Crystals that contain gallium, calculated minimum direct gaps

For 14 crystals that contain gallium, the minimum direct gaps were calculated with LDA, using GPAW. The values are given in the table below. The geometries were taken from an earlier relaxation with PBEsol. It should be noted that the mean atomic mass is taken from the formula rather than from the calculations.

```
crystal,minimum direct gap (eV),mean atomic mass (u)
AlGaO3 (Pmn2_1),2.47,28.9
AlGa4BN6 (Cm),2.61,33.4
ScGaN2 (P2/m),1.02,35.7
Sc3GaInN5 (Cm),1.38,38.9
ZnGa4CdO8 (F-43m),2.00,41.8
Ga2CdO4 (Cc),0.98,45.1
GaInBP3 (P3m1),0.26,48.0
GaIn2BP4 (Pm),0.24,54.3
AlGa2BAs4 (Pm),0.17,59.6
GaAlAs2 (Pmn2_1),1.01,61.6
GaIn3AsP3 (Pmm2),0.26,72.8
Ga5Sb2AsP2 (Cm),0.26,72.9
Al3GaSb4 (Cm),0.67,79.7
AlGa3Sb4 (Pmm2),0.19,90.4
```

For most entries, a higher mean atomic mass is accompanied by a smaller minimum direct gap. An exception is found in Al3GaSb4 and GaIn2BP4: Al3GaSb4 has the higher mean atomic mass of the two (79.7 u against 54.3 u), yet its minimum direct gap is larger than that of GaIn2BP4 (0.67 eV against 0.24 eV). A further exception is given by GaAlAs2 and GaInBP3. The higher mean atomic mass is found for GaAlAs2 (61.6 u against 48.0 u), yet its minimum direct gap (1.01 eV) is larger than that of GaInBP3 (0.26 eV). For the 3 crystals that contain oxygen, the mean minimum direct gap is 1.82 eV. For the remaining crystals it is 0.73 eV. The largest minimum direct gap in the table is found for AlGa4BN6 (2.61 eV), the smallest for AlGa2BAs4 (0.17 eV).

Some of the crystals considered here exist only on paper, and calculations of this kind give no indication of whether all of them can be made.